## Calculated distance to the site's neighbours and maximum gap near the Fermi level for point defects in crystals that contain silicon

The table lists distance to the site's neighbours and maximum gap near the Fermi level for 11 point defects in crystals that contain silicon. I calculated every value with PBEsol, running VASP 6.6.1.

\begin{tabular}{lrrrr}
\hline
crystal & crystal structure & defect & mean distance to neighbours (Å) & max. gap near the Fermi level (eV) \\
\hline
SiO2 & P3\_221 & Al-doped, cell of 27 atoms & 1.7385 & 5.4 \\
SrSiO3 & P-1 & H-doped, cell of 30 atoms & 1.5243 & 4.5 \\
Si2N2O & Cmc2\_1 & F-doped, cell of 30 atoms & 1.8768 & 3.8 \\
La2SiO5 & P2\_1/c & In-doped, cell of 32 atoms & 2.0362 & 3.6 \\
Mg2SiSnO6 & R3 & Ga-doped, cell of 40 atoms & 1.9961 & 3.4 \\
HfTi2SiO8 & Pm & 12.5\% F & 2.4982 & 2.7 \\
SiGeO4 & Cmmm & Sb-doped, +1\% biaxial strain in the (001) plane, cell of 24 atoms & 2.0280 & 1.7 \\
SnSiO4 & P-42\_1m & 12.5\% N & 2.0690 & 1.7 \\
Si3N4 & P6\_3/m & Bi-doped, cell of 28 atoms & 2.1163 & 1.6 \\
SiGe4SnN8 & C2/m & Sb-doped, cell of 28 atoms & 2.0872 & 0.4 \\
Si & I4\_1/amd & As-doped, −0.8\% biaxial strain in the (001) plane, cell of 32 atoms & 2.4161 & 0.3 \\
\hline
\end{tabular}

Al-doped SiO2 has the largest maximum gap near the Fermi level in the table, at 5.4 eV, and As-doped Si the smallest, at 0.3 eV. Where the distance to the site's neighbours is larger, the maximum gap near the Fermi level tends to be smaller. Against this, HfTi2SiO8 with 12.5% F has a larger distance to the site's neighbours than Sb-doped SiGe4SnN8 (2.4982 Å against 2.0872 Å), while its maximum gap near the Fermi level is larger: 2.7 eV against 0.4 eV. Taking the 8 crystals that contain oxygen, the mean maximum gap near the Fermi level is 3.4 eV, against 0.8 eV for the rest.